This table brings together the distance to the site's neighbours, change in volume per atom and substitution energy of 10 aluminium-doped crystals. The numbers come from calculations with PBEsol in VASP.

```
crystal  crystal structure                      defect  mean distance to neighbours (Å)  change in volume (%)  substitution energy (eV)
TiTaSi4               F222  Al-doped, cell of 36 atoms                           2.8319                   0.5                      0.35
MnNi2Sb            Heusler  Al-doped, cell of 32 atoms                           2.6961                   1.8                      1.28
FeNiAs4               R-3m  Al-doped, cell of 24 atoms                           2.6380                   3.8                      0.27
Si4Sn                  R3m  Al-doped, cell of 30 atoms                           2.4179                  -1.3                      0.03
HfSiC2                P3m1  Al-doped, cell of 36 atoms                           2.0794                   0.9                      1.20
NbSiC2                 R3m  Al-doped, cell of 28 atoms                           2.0513                   1.0                     -0.14
MgZnO2                Amm2  Al-doped, cell of 24 atoms                           1.9676                   1.1                     -1.60
GeSn3O8               Pmmm  Al-doped, cell of 24 atoms                           1.9642                  -2.9                     -1.30
Ga4GeO8               C2/m  Al-doped, cell of 26 atoms                           1.9293                  -1.4                     -2.95
KNiF3     cubic perovskite  Al-doped, cell of 30 atoms                           1.8260                   1.0                     -5.33
```

There is a general tendency for a higher substitution energy to come with a larger distance to the site's neighbours, with some exceptions. An exception to this trend shows up with Al-doped FeNiAs4 and Al-doped HfSiC2. Although Al-doped FeNiAs4 has the larger distance to the site's neighbours of the two (2.6380 Å against 2.0794 Å), its substitution energy is lower, at 0.27 eV against 1.20 eV. The 4 crystals that contain silicon have a mean substitution energy of 0.36 eV, compared with -1.60 eV for the rest.

The energies below are for neutral defects, taking the pure elements as the source and sink of atoms.